The density and volume per atom of crystals of three elements

In this table you will find 12 crystals of three elements. I computed their density and volume per atom with r2SCAN, running VASP 6.6.1. Unlike the other values, the mean atomic mass follows from the chemical formula and not from the calculations.

```
crystal,structure,mean atomic mass (u),density (g/cm³),volume per atom (Å³)
In3Sb2As,P3m1,110,5.6,33.0
GaAl3As4,Amm2,56,4.1,22.9
Rb2ICl,R-3m,83,3.2,42.8
ScHO2,R-3m,19,3.2,10.1
CaHCl,P4/nmm,26,2.5,16.7
GaIn3As4,P-4m2,89,5.5,27.0
TiNCl,Pmmn,32,3.1,17.3
LaLuAs2,R-3m,116,7.3,26.2
CaAl2Cu2,I4/mmm,44,4.0,18.2
Ga4AsN3,Amm2,49,5.9,14.0
LaOF,P4/nmm,58,6.0,16.1
Ga4Sb3P,Pmm2,84,5.3,26.5
```

On the whole, crystals with a larger volume per atom also have a higher mean atomic mass, though the rule is not strict. Not every pair fits. For Rb2ICl and LaLuAs2 the volume per atom is 42.8 Å³ and 26.2 Å³, the mean atomic mass 83 u and 116 u, so Rb2ICl has the lower mean atomic mass in spite of its larger volume per atom. The volume per atom ranges from 10.1 Å³ for ScHO2 up to 42.8 Å³ for Rb2ICl.